The following electron affinity and ionisation energy of 10 sheets that contain molybdenum come from calculations I ran in VASP with HSEsol. Before these calculations, I relaxed all structures with PBEsol.

| crystal | electron affinity (eV) | ionisation energy (eV) |
|---|---|---|
| ZrMo2O8 | 5.31 | 10.02 |
| W3MoO8 | 5.22 | 7.13 |
| Cu2MoS4 | 4.36 | 6.52 |
| NbReMo2S8 | 4.17 | 6.39 |
| W3MoS8 | 3.81 | 6.18 |
| MoSe2 | 3.70 | 5.79 |
| Mo3Te2Se4 | 3.60 | 5.52 |
| MoTe2 | 3.58 | 5.30 |
| W3MoSe8 | 3.52 | 5.61 |
| W3MoTe8 | 3.48 | 5.12 |

Where the electron affinity is larger, the ionisation energy tends to be higher too. Mo3Te2Se4 goes against this. Its electron affinity is larger than that of W3MoSe8 (3.60 eV against 3.52 eV), yet its ionisation energy is lower (5.52 eV against 5.61 eV). Taking only the 3 crystals that contain tellurium, the mean ionisation energy is 5.31 eV, compared with 6.81 eV for all other entries. I find the largest value of ionisation energy for ZrMo2O8, 10.02 eV, and the smallest for W3MoTe8, 5.12 eV.